### A table of maximum zone-centre phonon frequency without LO shift and mean nearest-neighbour distance for crystals of space group P4/mmm

Below are calculated values of the maximum zone-centre phonon frequency without LO shift and mean nearest-neighbour distance for 7 crystals of space group P4/mmm, obtained with SevenNet-l3i5 in SevenNet.

| crystal | max. phonon at Γ, no LO shift (cm⁻¹) | mean nearest-neighbour distance (Å) |
|---|---|---|
| Sr2NbPO6 | 607.1 | 2.0846 |
| Ba2ScTaO6 | 715.9 | 2.1910 |
| KLaNb2O6 | 628.9 | 2.1987 |
| Ba2LuAg3O6 | 674.9 | 2.2352 |
| Al4Co15 | 325.0 | 2.4723 |
| CaCuSe2 | 199.4 | 2.6054 |
| ZrAl | 280.9 | 2.9848 |

The mean nearest-neighbour distance is largest for ZrAl (2.9848 Å) and smallest for Sr2NbPO6 (2.0846 Å). The maximum zone-centre phonon frequency without LO shift and the mean nearest-neighbour distance broadly move in opposite directions: a higher maximum zone-centre phonon frequency without LO shift usually comes with a smaller mean nearest-neighbour distance. A counterexample is Ba2LuAg3O6, whose maximum zone-centre phonon frequency without LO shift (674.9 cm⁻¹) is higher than that of Sr2NbPO6 (607.1 cm⁻¹) but whose mean nearest-neighbour distance (2.2352 Å) is larger than the value for Sr2NbPO6 (2.0846 Å). Calculations of this kind leave open whether every crystal here can be made, and some of them exist only on paper.